The table below lists band gaps for 12 crystals that contain fluorine, calculated with PBEsol in CP2K 2026.2. Unlike the other columns, the mean atomic mass is taken from the formula rather than calculated.

| crystal | structure | mean atomic mass (u) | band gap (eV) |
|---|---|---|---|
| Ti4HF7 | P-43m | 27.12 | 0.6 |
| BaAlBO3F2 | P-62c | 32.64 | 6.3 |
| AlF3 | R-3c | 20.99 | 7.7 |
| K2LiF6 | P-62m | 22.12 | 0.0 |
| IrF3 | R-3c | 62.30 | 1.1 |
| TiF2 | fluorite | 28.62 | 0.3 |
| RbNaMg2F6 | P4/mmm | 27.11 | 6.3 |
| RbKAl2F8 | Cmmm | 27.54 | 7.0 |
| CdPdF6 | R-3 | 41.60 | 1.9 |
| NbNF | Cmmm | 41.97 | 0.0 |
| Ba2TiOF6 | Cc | 45.25 | 4.0 |
| ZnPdF6 | R-3 | 35.72 | 1.7 |

Although Ti4HF7 and RbNaMg2F6 share nearly the same mean atomic mass (27.12 u, 27.11 u), they differ clearly in band gap (0.6 eV, 6.3 eV). Across these crystals, the band gap does not follow the mean atomic mass in any obvious way. The mean band gap is 7.0 eV for the 3 crystals that contain aluminium and 1.8 eV for the rest.